For 8 films with (010) faces, the work function and surface energy were calculated with PBEsol using VASP, and the results are collected in the table below.

\begin{tabular}{lrrrr}
\hline
crystal & crystal structure & film & work function (eV) & surface energy (J/m²) \\
\hline
IrWO4(010) & Cmmm & 6.7 Å & 5.58 & 1.2 \\
Zr3Hf2C2N3(010) & Immm & 9.1 Å & 2.69 & 1.7 \\
GaIn2Sb3(010) & Imm2 & 6.8 Å & 4.52 & 0.5 \\
IrBi2(010) & P2\_1/c & 13.6 Å & 4.27 & 0.9 \\
CdCuGe(010) & Ima2 & 9.5 Å & 4.11 & 1.0 \\
Mo2Si3Ge(010) & Amm2 & 9.1 Å & 4.29 & 2.3 \\
ZrTi2N3(010) & Immm & 4.4 Å & 2.66 & 1.5 \\
TiPtSi(010) & Pnma & 7.6 Å & 4.73 & 2.5 \\
\hline
\end{tabular}

Within this set, knowing the surface energy of a crystal says little about its work function. Of the crystals listed, IrWO4(010) has the largest work function, at 5.58 eV, and ZrTi2N3(010) the smallest work function, at 2.66 eV.